Comparing point defects in crystals that contain niobium by distance to the site's neighbours and change in volume per atom

For 10 point defects in crystals that contain niobium we calculated the distance to the site's neighbours and change in volume per atom with r2SCAN in GPAW, and the results are in the table below.

```
crystal,crystal structure,defect,mean distance to neighbours (Å),change in volume (%)
NbH2,fluorite,"C-doped, cell of 24 atoms",1.99,4.54
NbSnS2,P6_3/mmc,6.25% O,2.08,-0.66
Ti5NbN6,P-3m1,16.7% C,2.14,1.12
Nb3MoN4,Pmm2,16.7% Sb,2.40,4.00
Ta2Nb3N5,C2,20% As,2.44,13.25
NbP,I4_1md,"W-doped, cell of 36 atoms",2.51,-0.58
TaNbSb2,Imm2,20% W,2.77,-0.76
Nb3Sn,Pm-3n,25% As,2.87,-2.37
NbAl3,I4/mmm,"Pb-doped, cell of 36 atoms",2.92,1.69
Nb3Al,Pm-3n,16.7% Zr,3.06,3.24
```

In this table the change in volume per atom and the distance to the site's neighbours do not seem to be related in any clear way. The 3 crystals that contain nitrogen have a mean change in volume per atom of 6.12 %, the others one of 0.73 %.